Calculations with PET-OMAD-S in UPET gave the maximum zone-centre phonon frequency without LO shift, lattice thermal conductivity at 300 K and elastic constant C12 of 6 crystals that contain phosphorus, which are listed in the table.

| crystal | structure | max. phonon at Γ, no LO shift (cm⁻¹) | lattice thermal conductivity at 300 K (W/(m K)) | C12 (GPa) |
|---|---|---|---|---|
| BP | zinc blende | 791.85 | 448.6 | 89 |
| B3PN2 | I-4m2 | 1013.10 | 199.4 | 74 |
| GaAlP2 | P3m1 | 429.86 | 42.9 | 56 |
| In4AsP3 | P-43m | 313.70 | 39.9 | 49 |
| In2AsP | I-42d | 317.93 | 31.6 | 47 |
| Al2GaAs2P | I-4m2 | 409.52 | 26.2 | 29 |

A higher maximum zone-centre phonon frequency without LO shift tended to go with a higher lattice thermal conductivity at 300 K. Al2GaAs2P (maximum zone-centre phonon frequency without LO shift 409.52 cm⁻¹, lattice thermal conductivity at 300 K 26.2 W/(m K)) and In4AsP3 (maximum zone-centre phonon frequency without LO shift 313.70 cm⁻¹, lattice thermal conductivity at 300 K 39.9 W/(m K)) did not fit: the crystal with the higher maximum zone-centre phonon frequency without LO shift had the lower lattice thermal conductivity at 300 K. Averaged over the 3 crystals that contain arsenic, the maximum zone-centre phonon frequency without LO shift was 347.05 cm⁻¹, against 744.94 cm⁻¹ for the rest. Of all entries, B3PN2 gave the highest maximum zone-centre phonon frequency without LO shift (1013.10 cm⁻¹) and In4AsP3 the lowest (313.70 cm⁻¹).